# Results for the product of resistivity and mean free path, maximum zone-centre phonon frequency without LO shift and volume per atom of crystals of three elements

Calculations with PBEsol in the unnamed code gave the product of resistivity and mean free path, maximum zone-centre phonon frequency without LO shift and volume per atom for 8 crystals of three elements, which are tabulated below.

| crystal | structure | resistivity × mean free path (×10⁻¹⁶ Ω m²) | max. phonon at Γ, no LO shift (cm⁻¹) | volume per atom (Å³) |
|---|---|---|---|---|
| TaRu2Ge | P4/mmm | 9.22 | 211.8 | 14.531 |
| NbSi2C3 | P3m1 | 14.77 | 777.7 | 11.547 |
| HfTaC | R3m | 10.32 | 659.5 | 14.711 |
| WSiGe | P4/nmm | 42.51 | 406.2 | 14.137 |
| TiWGe | I4mm | 18.09 | 290.1 | 15.179 |
| NbWMo2 | Heusler | 7.05 | 250.1 | 15.866 |
| Ti3AlC | Pm-3m | 15.92 | 708.7 | 14.197 |
| BaNiCu2 | R3m | 13.04 | 247.1 | 19.879 |

Across the table, the volume per atom mostly decreased where the maximum zone-centre phonon frequency without LO shift increased. Against this tendency, the maximum zone-centre phonon frequency without LO shift of TiWGe (290.1 cm⁻¹) exceeded that of TaRu2Ge (211.8 cm⁻¹), while the volume per atom of TiWGe, at 15.179 Å³, was larger than that of TaRu2Ge, at 14.531 Å³. The mean volume per atom was 13.485 Å³ among the 3 crystals that contain carbon and 15.918 Å³ among the others. The extremes of the volume per atom were 19.879 Å³ for BaNiCu2 and 11.547 Å³ for NbSi2C3.